## Table of Fermi velocity and maximum atomic spin moment for crystals of three elements

This page collects the calculated Fermi velocity and maximum atomic spin moment of 13 crystals of three elements, obtained with revTPSS in VASP. Relaxation of the structures was done earlier with PBEsol, not with the method used here.

| crystal | structure | mean Fermi velocity (×10⁵ m/s) | max. spin moment of an atom (μB) |
|---|---|---|---|
| MnFe2Co | P4/mmm | 2.436 | 2.4 |
| NiCu2Ag | R-3m | 5.550 | 0.2 |
| Fe2CoPd | P4/mmm | 3.767 | 2.9 |
| InCo2Ni | Cmmm | 2.099 | 1.3 |
| FeCo2Pt | P2/m | 3.148 | 2.7 |
| AlCoIr2 | P3m1 | 2.744 | 1.2 |
| CoNiPd2 | P3m1 | 2.928 | 1.9 |
| FeCoPt2 | P4/mmm | 4.825 | 3.1 |
| FeCoPd | Imm2 | 2.749 | 2.8 |
| Ag2PtIr | P4/mmm | 3.989 | 0.6 |
| TiCu2Pd | P4/mmm | 2.131 | 0.7 |
| Co2RhIr | P3m1 | 3.533 | 1.8 |
| Co2NiPd | Cmmm | 3.598 | 1.8 |

The largest maximum atomic spin moment belongs to FeCoPt2 at 3.1 μB, the smallest maximum atomic spin moment to NiCu2Ag at 0.2 μB. The maximum atomic spin moment says little about the Fermi velocity in this set of crystals. Of the crystals, 10 contain cobalt. Their mean maximum atomic spin moment is 2.2 μB, against 0.5 μB for the others.